We calculated the effective hole mass, band gap and mean nearest-neighbour distance of 7 crystals that contain oxygen with r2SCAN in the unnamed code, and the results are listed below. A calculation of this kind cannot tell us whether a crystal can be made, and some of the crystals listed here exist only on paper.

```
crystal              hole mass (mₑ)  band gap (eV)  mean nearest-neighbour distance (Å)
TaPb2BiO6 (I4/m)              0.449            1.7                                 2.15
HfTi2Pb3O9 (P4/mmm)           0.456            2.0                                 2.13
ScVPb2O6 (Amm2)               0.593            2.3                                 1.95
HfTi3O8 (Immm)                2.293            2.4                                 1.96
ZrHfSn2O6 (R3m)               0.965            3.2                                 2.06
Sc2TaNbO8 (I-4)               1.810            3.9                                 1.93
Mg6ZnO7 (R-3m)                1.638            4.3                                 2.10
```

- As a rule of thumb, the band gap tends to be larger where the effective hole mass is larger. There are exceptions.
- Not all crystals follow this pattern. The effective hole mass is larger for HfTi3O8 (2.293 mₑ) than for Mg6ZnO7 (1.638 mₑ), whereas the band gap of HfTi3O8 (2.4 eV) is smaller than that of Mg6ZnO7 (4.3 eV).
- Looking down the band gap column, the largest value belongs to Mg6ZnO7 (4.3 eV) and the smallest to TaPb2BiO6 (1.7 eV).